The table lists the electron affinity and mean nearest-neighbour distance of 10 films with (100) faces that contain oxygen. All values were calculated with r2SCAN in VASP 6.6.1.

| crystal | crystal structure | film | electron affinity (eV) | mean nearest-neighbour distance (Å) |
|---|---|---|---|---|
| Zn2AgBO4(100) | I-42m | 9.5 Å | 5.5 | 1.7030 |
| Ga2O3(100) | C2/m | 6.0 Å | 4.5 | 1.8666 |
| Ta2ZnO6(100) | P4_2/mnm | 4.7 Å | 4.0 | 1.8714 |
| SnO2(100) | Pbcn | 4.7 Å | 6.4 | 1.9814 |
| SrCaTi2O6(100) | I-42m | 10.8 Å | 3.5 | 1.9845 |
| HfSnO4(100) | P2_1/m | 11.3 Å | 4.5 | 1.9855 |
| Sr2MgWO6(100) | I4/m | 8.3 Å | 3.4 | 1.9868 |
| RbO(100) | Immm | 4.2 Å | 0.5 | 2.0898 |
| LaCuSO(100) | P4/nmm | 7.9 Å | 2.1 | 2.2660 |
| ThSO(100) | P4/nmm | 3.9 Å | 3.1 | 2.4700 |

A larger electron affinity usually goes with a smaller mean nearest-neighbour distance here. This is a tendency, not a strict rule. SnO2(100) has a larger electron affinity than Ga2O3(100), at 6.4 eV against 4.5 eV. Yet its mean nearest-neighbour distance is larger, at 1.9814 Å against 1.8666 Å.